Below are 10 magnesium vacancies with their maximum shift of a host atom and outward shift of the neighbours. All values are calculated, with SevenNet-0+D3(BJ) in SevenNet.

```
crystal    crystal structure                                                                defect  max. shift of a host atom (Å)  mean outward shift of neighbours (Å)
Mg2HgSeS2               P3m1                   Mg vacancy (next to 3 S and 1 Se), cell of 23 atoms                           0.38                                  -0.1
MgSiO3                  C2/m                                          Mg vacancy, cell of 29 atoms                           0.24                                   0.0
MgMnO3                   R-3                                          Mg vacancy, cell of 39 atoms                           0.17                                   0.1
KMgF3       cubic perovskite                                          Mg vacancy, cell of 39 atoms                           0.16                                   0.1
Mg2TiO4               spinel                                          Mg vacancy, cell of 27 atoms                           0.14                                   0.1
Mg5ZnO6                 C2/m                            Mg vacancy (site 2 of 3), cell of 35 atoms                           0.16                                   0.1
Mg7ZnO8                 Cmmm                            Mg vacancy (site 3 of 4), cell of 63 atoms                           0.14                                   0.1
MgAl2SiO6              P-3m1                                          Mg vacancy, cell of 39 atoms                           0.17                                   0.2
MgCl2              CdI2 type  Mg vacancy, +1% biaxial strain in the (0001) plane, cell of 71 atoms                           0.19                                   0.2
Mg3Zn4O7                 R3m                            Mg vacancy (site 2 of 3), cell of 41 atoms                           0.33                                   0.3
```

Knowing the maximum shift of a host atom of a crystal in this table tells little about its outward shift of the neighbours.